**Density of states near the Fermi level, maximum zone-centre phonon frequency without LO shift and Fermi velocity for crystals that contain carbon: calculated values**

Here we have 8 crystals that contain carbon. Their density of states near the Fermi level, maximum zone-centre phonon frequency without LO shift and Fermi velocity were computed with PBEsol, using VASP 6.6.1.

```
crystal	structure	DOS within 0.2 eV of the Fermi level (states/eV per atom)	max. phonon at Γ, no LO shift (cm⁻¹)	mean Fermi velocity (×10⁵ m/s)
Ta2CN	P4/mmm	0.362	582	9.686
NbSiC2	R3m	0.459	700	3.417
TaVC2	P4/mmm	0.496	703	5.278
ThC	rock salt	0.528	222	4.368
HfAlC2	P-6m2	0.612	662	4.149
PaC	rock salt	0.806	389	4.901
VC	WC type	0.881	543	2.573
Sc2C	CdI2 type	0.898	476	2.113
```

Looking at the density of states near the Fermi level, Sc2C sits at the top with 0.898 states/eV per atom, while Ta2CN is at the bottom with 0.362 states/eV per atom. There is a clear tendency in the table for a higher density of states near the Fermi level to come with a lower Fermi velocity. The tendency does not hold for PaC compared with NbSiC2. Although the density of states near the Fermi level of PaC is higher, at 0.806 states/eV per atom against 0.459 states/eV per atom, its Fermi velocity of 4.901 ×10⁵ m/s is higher than the 3.417 ×10⁵ m/s of NbSiC2.